In this section I turn to 9 crystals of space group P-3m1. Their densities of states near the Fermi level, as listed below, come from calculations with optB88-vdW that I carried out in SIESTA. The geometries come from an earlier relaxation with PBE+D3(BJ). Note that only the mean atomic mass is not calculated here: it is determined by the formula.

\begin{tabular}{lrr}
\hline
crystal & mean atomic mass (u) & DOS within 0.2 eV of the Fermi level (states/eV per atom) \\
\hline
PtSnSe4 & 104.95 & 0.148 \\
ZrPtSe4 & 100.36 & 0.153 \\
Pt2SnSe6 & 109.19 & 0.162 \\
GaAlP2 & 39.66 & 0.313 \\
AlBP2 & 24.93 & 0.320 \\
TaPt2Se2S4 & 95.25 & 0.325 \\
La2PI2 & 112.52 & 0.356 \\
Pt2SnTe6 & 141.61 & 0.449 \\
ReSeS & 99.08 & 0.678 \\
\hline
\end{tabular}

Between density of states near the Fermi level and mean atomic mass the table shows no evident connection. The density of states near the Fermi level ranges from 0.148 states/eV per atom for PtSnSe4 to 0.678 states/eV per atom for ReSeS. If I take only the 5 crystals that contain platinum, the mean density of states near the Fermi level comes to 0.247 states/eV per atom. The remaining crystals give a mean of 0.417 states/eV per atom.